## Sheets that contain vanadium: density of states near the Fermi level and net spin moment per atom

For 13 sheets that contain vanadium, the density of states near the Fermi level and net spin moment per atom listed here come from calculations with LDA, carried out in CP2K. Before these calculations, the crystal structures had been relaxed with a different method, PBE+D3(BJ).

```
crystal,form,DOS within 0.2 eV of the Fermi level (states/eV per atom),net moment per atom (μB)
VCrS4,single layer,0.588,0.000
VSn2Se3S3,2 layers,0.350,0.000
VTe2,2 layers,0.838,0.000
VSn2S6,2 layers,0.300,0.101
VSnSe2S2,single layer,0.458,0.125
VSnSeS3,2 layers,0.489,0.129
VSnSe4,single layer,0.496,0.140
V2CO2,2 layers,0.785,0.141
ZrVAs2Cl2,single layer,0.613,0.150
VS2,3 layers,0.639,0.222
ZrVTe2Se2,single layer,0.596,0.225
VSeS,single layer,0.576,0.251
V2AsPS6,single layer,0.548,0.400
```

VSnSe4 and V2CO2 are almost identical in net spin moment per atom, at 0.140 μB and 0.141 μB, yet their density of states near the Fermi level differs clearly: 0.496 states/eV per atom against 0.785 states/eV per atom. Knowing the net spin moment per atom of a crystal here says little about its density of states near the Fermi level, as the two do not follow each other in any clear way.